# Oxygen vacancies: outward shift of the neighbours and maximum shift of a host atom

This record gives calculated outward shift of the neighbours and maximum shift of a host atom for 7 oxygen vacancies. The calculations were run in MACE 0.3.16 with MACE-MPA-0.

<table>
<tr><th>crystal</th><th>crystal structure</th><th>defect</th><th>mean outward shift of neighbours (Å)</th><th>max. shift of a host atom (Å)</th></tr>
<tr><td>CaCO3</td><td>R-3c</td><td>O vacancy, cell of 39 atoms</td><td>-0.240</td><td>0.2</td></tr>
<tr><td>GeSnO4</td><td>Pmn2_1</td><td>O vacancy (next to 3 Ge), cell of 23 atoms</td><td>0.057</td><td>0.1</td></tr>
<tr><td>HfSnO4</td><td>P2_1/m</td><td>O vacancy (next to 3 Sn), cell of 23 atoms</td><td>0.061</td><td>0.3</td></tr>
<tr><td>YNiO3</td><td>Pnma</td><td>O vacancy (5-fold site), cell of 39 atoms</td><td>0.079</td><td>0.2</td></tr>
<tr><td>TiSi3O8</td><td>C2/m</td><td>O vacancy (site 2 of 3), cell of 35 atoms</td><td>0.143</td><td>0.4</td></tr>
<tr><td>Fe4O3F5</td><td>Amm2</td><td>O vacancy (site 3 of 3), cell of 23 atoms</td><td>0.277</td><td>0.4</td></tr>
<tr><td>WMoO6</td><td>P4mm</td><td>O vacancy (next to 1 W), cell of 31 atoms</td><td>0.375</td><td>0.4</td></tr>
</table>

The upper end of the outward shift of the neighbours range was 0.375 Å, for the O vacancy in WMoO6. The lower end was -0.240 Å, for the O vacancy in CaCO3. In most cases, the crystals with the larger maximum shift of a host atom also showed the larger outward shift of the neighbours. The O vacancy in CaCO3 and the O vacancy in GeSnO4 went against this trend. The O vacancy in CaCO3 had the larger maximum shift of a host atom of the two (0.2 Å against 0.1 Å), yet its outward shift of the neighbours was smaller: -0.240 Å against 0.057 Å.